Calculations with PBEsol in VASP 6.6.1 gave the birefringence and mean nearest-neighbour distance shown here. The table contains 13 crystals of space group P4mm that contain oxygen.

```
crystal    birefringence, extraordinary less ordinary index  mean nearest-neighbour distance (Å)
TaNbP2O10                                              0.03                               1.6142
SrHfO3                                                 0.00                               2.1850
TiGeO3                                                -0.03                               1.9055
Ac2BrClO2                                             -0.03                               2.7338
SrTiO3                                                -0.03                               2.0775
CaZrO3                                                -0.04                               2.0880
MgTiO3                                                -0.07                               1.8766
ZrTiPb2O6                                             -0.08                               2.0384
SnPbO3                                                -0.08                               2.1374
ZrSnPb2O6                                             -0.09                               2.1377
BaSrTi2O6                                             -0.09                               2.0859
CaTiO3                                                -0.13                               1.9748
BaTi2PbO6                                             -0.14                               2.0703
```

The highest birefringence in the table belongs to TaNbP2O10, at 0.03. The lowest belongs to BaTi2PbO6, at -0.14. The mean nearest-neighbour distance and the birefringence show no clear relation in this table. SrTiO3 and BaTi2PbO6 have nearly the same mean nearest-neighbour distance, at 2.0775 Å and 2.0703 Å. Their values of the birefringence differ clearly, at -0.03 and -0.14.

Whether all of these crystals can be produced is not settled by these calculations. Some are known only as computed structures.